The rows hold 14 crystals that contain manganese. Their density of states near the Fermi level and maximum atomic spin moment are calculated values, obtained with WC in SIESTA 5.4.2. Unlike the other values, mean atomic mass is taken directly from the formula.

```
crystal,structure,DOS within 0.2 eV of the Fermi level (states/eV per atom),max. spin moment of an atom (μB),mean atomic mass (u)
Mn2Co2Ni3Pd,Pmm2,1.2,3.4,63.8
Mn3Zn4Cu,Cmmm,0.7,2.9,61.2
Mn3CoB4,Pm,0.5,1.9,33.4
MnInNi2,Heusler,0.7,3.5,71.8
Mn3Se2,P4mm,0.9,3.2,64.6
Mn3Zn4Ni,Cmmm,0.7,3.1,60.6
Mn3Zn4Au,Cmmm,0.6,3.2,77.9
LaMnO3,cubic perovskite,0.2,3.2,48.4
MnFePd2,I-4m2,0.7,3.5,80.9
CaMn2Sb2,P-3m1,1.1,4.1,78.7
NbMnSi,P-62m,0.7,0.8,58.6
La2MnCoO6,R-3,0.5,2.8,48.8
MnFeCo3Ni3,R-3m,1.1,2.8,58.0
Mn2Fe3Ni,P4/mmm,1.4,2.4,56.0
```

Crystals with a larger maximum atomic spin moment tend to have a higher mean atomic mass. One exception is LaMnO3. Its maximum atomic spin moment is larger than that of NbMnSi, 3.2 μB against 0.8 μB. Yet its mean atomic mass is lower, 48.4 u against 58.6 u. Here too the tendency fails. The maximum atomic spin moment of Mn2Co2Ni3Pd (3.4 μB) is larger than that of Mn3Zn4Au (3.2 μB), but the mean atomic mass of Mn2Co2Ni3Pd (63.8 u) is lower than that of Mn3Zn4Au (77.9 u).